**Crystals of space group P2/m: net spin moment per atom and density of states near the Fermi level**

This table lists the net spin moment per atom and density of states near the Fermi level of 9 crystals of space group P2/m, calculated with PBE in GPAW. Prior to these calculations, all structures had been relaxed using PBEsol.

| crystal | net moment per atom (μB) | DOS within 0.2 eV of the Fermi level (states/eV per atom) |
|---|---|---|
| FeCo3 | 1.82 | 1.00 |
| MnFe2Ni3 | 1.43 | 0.96 |
| Fe4Ni5Pt | 1.42 | 0.74 |
| Fe5Ni3Pt2 | 1.60 | 0.63 |
| VBiTe4 | 0.15 | 0.60 |
| TaVTe4 | 0.22 | 0.56 |
| ZrTi2CrN4 | 0.18 | 0.48 |
| Al5CoCu3 | 0.06 | 0.44 |
| MnFeB8 | 0.05 | 0.19 |

Across the table, the net spin moment per atom mostly rises with the density of states near the Fermi level, though not in every case. The tendency does not hold for MnFe2Ni3 and Fe5Ni3Pt2. Although the density of states near the Fermi level of MnFe2Ni3 is higher (0.96 states/eV per atom compared with 0.63 states/eV per atom), its net spin moment per atom, 1.43 μB, is smaller than that of Fe5Ni3Pt2, 1.60 μB.

Separating the 3 crystals that contain nickel from the others gives mean values of the density of states near the Fermi level of 0.78 states/eV per atom and 0.55 states/eV per atom, respectively. The density of states near the Fermi level ranges from 0.19 states/eV per atom for MnFeB8 to 1.00 states/eV per atom for FeCo3.